The following table reports calculated band gaps for 8 crystals of space group Pmm2 that contain oxygen, obtained with PBE in SIESTA. All calculations were performed on structures that had previously been relaxed with PBEsol. The mean atomic mass listed in the table is not a calculated quantity but follows directly from the chemical formula.

| crystal | mean atomic mass (u) | band gap (eV) |
|---|---|---|
| Ba2NbBiO6 | 67.25 | 1.271 |
| Ca2NbBiO6 | 47.80 | 1.448 |
| Ba2VCoO6 | 48.05 | 0.000 |
| Sr2TiSnO6 | 43.78 | 2.235 |
| Sr2NbBiO6 | 57.31 | 1.297 |
| V2O5 | 25.98 | 0.000 |
| Ba2VFeO6 | 47.74 | 0.000 |
| ZrSiGe2O6 | 36.06 | 1.693 |

Across the crystals listed, the mean atomic mass gives no reliable indication of the band gap. Each step down the group in the series Ca2NbBiO6 1.448 eV, Sr2NbBiO6 1.297 eV, Ba2NbBiO6 1.271 eV is accompanied by a decrease in the band gap.